This record gives calculated formation energy and density for 11 crystals of space group P4mm. The calculations were run in GPAW 26.7.0 with PBEsol.

| crystal | formation energy (eV/atom) | density (g/cm³) |
|---|---|---|
| KTi2PC | −0.43 | 2.759 |
| GeSnTeSe | −0.25 | 6.128 |
| Co2Pd2Si5Ge | −0.25 | 6.937 |
| V3ZnCu3Pd | −0.05 | 8.404 |
| V3InCu3Pd | 0.02 | 8.601 |
| ZrHfPb2O6 | −2.54 | 9.086 |
| SnPbO3 | −1.45 | 9.096 |
| Ga4NiCu4Au | −0.06 | 9.608 |
| HfSnPb2O6 | −2.01 | 9.643 |
| TiCu2W | 0.16 | 10.846 |
| IrRuSiGe | −0.35 | 12.190 |

No clear relation between the density and the formation energy was found in this table.